The table lists the maximum atomic spin moment and maximum gap near the Fermi level of 8 point defects in crystals that contain phosphorus, calculated with rSCAN in GPAW. The geometries used here come from an earlier relaxation with PBEsol.

| crystal | crystal structure | defect | max. spin moment of an atom (μB) | max. gap near the Fermi level (eV) |
|---|---|---|---|---|
| AlGa2P3 | P3m1 | Al vacancy (site 1 of 2), cell of 35 atoms | 0.21 | 1.226 |
| Al2AsP | R3m | Ge-doped, +1.2% biaxial strain in the (0001) plane, cell of 28 atoms | 0.10 | 1.290 |
| AlP | Imm2 | P vacancy, −1% biaxial strain in the (110) plane, cell of 31 atoms | 0.10 | 1.164 |
| GaAlP2 | P3m1 | Al vacancy (site 2 of 3), cell of 35 atoms | 0.22 | 1.345 |
| Al4GaInP6 | C222 | P vacancy (next to 4 Al), cell of 23 atoms | 0.08 | 0.632 |
| Al3AsP2 | P3m1 | P interstitial, −1.2% biaxial strain in the (0001) plane, cell of 25 atoms | 0.24 | 0.355 |
| Cs2P3 | Fmmm | 25% Sr | 0.07 | 0.516 |
| Ga2AsP | R3m | Ga-on-P antisite (site 2 of 2), cell of 32 atoms | 0.01 | 0.787 |

Sorting by the maximum atomic spin moment gives no clear order in the maximum gap near the Fermi level.